This table lists the volume per atom, density and lattice parameter c of 8 crystals of space group P4/nbm, which I calculated with PET-OMAD-S in UPET.

```
crystal  volume per atom (Å³)  density (g/cm³)  c (Å)
BiVO4                   12.47              7.2  4.777
ZrTiO4                  10.39              5.4  4.853
ZrHfO4                  10.86              8.5  5.049
Ta4BC                   13.01             15.9  4.895
HfSnO4                  11.06              9.0  5.008
PtPb4                   26.87             12.7  5.966
VSbO4                   11.75              5.6  4.752
HfTiO4                  10.24              7.8  4.841
```

In this table PtPb4 reaches the largest lattice parameter c, 5.966 Å, while VSbO4 has the smallest lattice parameter c, 4.752 Å. Crystals with a larger lattice parameter c mostly have a higher density as well.

ZrTiO4 has a larger lattice parameter c than BiVO4 (4.853 Å against 4.777 Å), yet its density is lower (5.4 g/cm³ against 7.2 g/cm³). I see the same kind of exception for ZrHfO4 and Ta4BC. With 5.049 Å, ZrHfO4 has a larger lattice parameter c than Ta4BC with 4.895 Å, but its density of 8.5 g/cm³ is lower than the 15.9 g/cm³ of Ta4BC. The lattice parameter c hardly differs between ZrTiO4 and Ta4BC, at 4.853 Å and 4.895 Å, yet the density is 5.4 g/cm³ for ZrTiO4 and 15.9 g/cm³ for Ta4BC.